# Calculated net spin moments per atom of crystals of four elements

We start with 15 crystals of four elements. Their net spin moments per atom were calculated with AM05 in SIESTA 5.4.2, and the table shows the results. The structures themselves come from an earlier relaxation with r2SCAN, not from the method used for the properties. Unlike the other columns, the mean atomic mass needs no calculation of this kind, since it is fixed by the formula.

| crystal | net moment per atom (μB) | mean atomic mass (u) |
|---|---|---|
| Ti2MnNiO6 (R3) | 0.30 | 30.54 |
| Zr2NbVO8 (I-4) | 0.17 | 37.86 |
| Ca2LaRuO6 (R-3) | 0.30 | 41.61 |
| La3Al2FeO9 (Cmmm) | 0.28 | 44.70 |
| Nb2CrCN2 (P-3m1) | 0.45 | 46.31 |
| CrAl2FeCo4 (R-3m) | 1.00 | 49.69 |
| Sr2HfFeO6 (Fm-3m) | 0.20 | 50.56 |
| Sr2LaRuO6 (R-3) | 0.30 | 51.12 |
| Sr2NiWO6 (Fm-3m) | 0.20 | 51.38 |
| Hf2NbVO8 (I-4) | 0.17 | 52.40 |
| Al2FeCo4Mo (R-3m) | 0.92 | 55.19 |
| Ba2LaRuO6 (R-3) | 0.30 | 61.06 |
| AlRuBi2O6 (R-3m) | 0.10 | 64.20 |
| FeRuBi2O6 (R-3m) | 0.60 | 67.09 |
| TaRuPb2O6 (P4/mmm) | 0.07 | 79.24 |

At one end of the range is CrAl2FeCo4, whose net spin moment per atom is largest in the table at 1.00 μB, and at the other end is TaRuPb2O6, whose net spin moment per atom is smallest, at 0.07 μB. In this table the net spin moment per atom and the mean atomic mass show no clear relation to each other. The mean net spin moment per atom is 0.25 μB for the 12 crystals that contain oxygen and 0.79 μB for all other crystals in the table.

Whether all of these crystals can be made is not something these calculations can answer. Some of them exist only on paper.